Here 16 films with (110) faces are listed with density of states near the Fermi level, work function and surface energy. These values were calculated in GPAW 26.7.0 with r2SCAN.

```
crystal          crystal structure    film  DOS within 0.2 eV of the Fermi level (states/eV per atom)  work function (eV)  surface energy (J/m²)
MgCuSb(110)           half-Heusler  10.9 Å                                                      0.149               4.001                  0.839
GaSnTe2(110)                P4/mmm   6.1 Å                                                      0.469               4.462                  0.146
NbAlNi2(110)               Heusler   6.3 Å                                                      0.866               4.330                  2.104
MgGaNi2(110)               Heusler   8.3 Å                                                      0.476               4.314                  1.269
NiPdSi2(110)                  Pmm2   9.1 Å                                                      0.238               4.775                  0.823
TaNbRu2(110)                P4/mmm   4.3 Å                                                      0.916               4.394                  2.446
FeSi2(110)                fluorite   9.4 Å                                                      0.651               4.812                  1.638
LiGa2Ir(110)               Heusler   6.4 Å                                                      0.414               4.424                  1.083
LiRh2As(110)               Heusler   6.2 Å                                                      0.394               3.789                  1.034
PtSn4(110)                    Ccce   8.4 Å                                                      0.455               4.309                  0.571
NbAlRu2(110)                P4/mmm   6.5 Å                                                      0.709               4.657                  2.458
WAs(110)                    I4_1md   7.1 Å                                                      0.501               4.522                  1.416
TiTaSi2Ge2(110)               F222   4.2 Å                                                      0.363               4.476                  1.297
Nb2VCN2(110)                I4/mmm   6.5 Å                                                      0.626               3.163                  1.527
Ta2NbIr(110)               Heusler   6.8 Å                                                      0.886               4.567                  2.759
WMo(110)                 CsCl type  17.8 Å                                                      0.586               4.629                  3.265
```

The surface energy is highest for WMo(110) (3.265 J/m²). It is lowest for GaSnTe2(110) (0.146 J/m²). The density of states near the Fermi level and the surface energy tend to rise together in this table. One exception is GaSnTe2(110). Its density of states near the Fermi level of 0.469 states/eV per atom exceeds the 0.363 states/eV per atom of TiTaSi2Ge2(110). Its surface energy, 0.146 J/m², is nevertheless lower than the 1.297 J/m² of TiTaSi2Ge2(110). The 5 crystals that contain niobium have a mean surface energy of 2.259 J/m². For the others the mean is 1.216 J/m².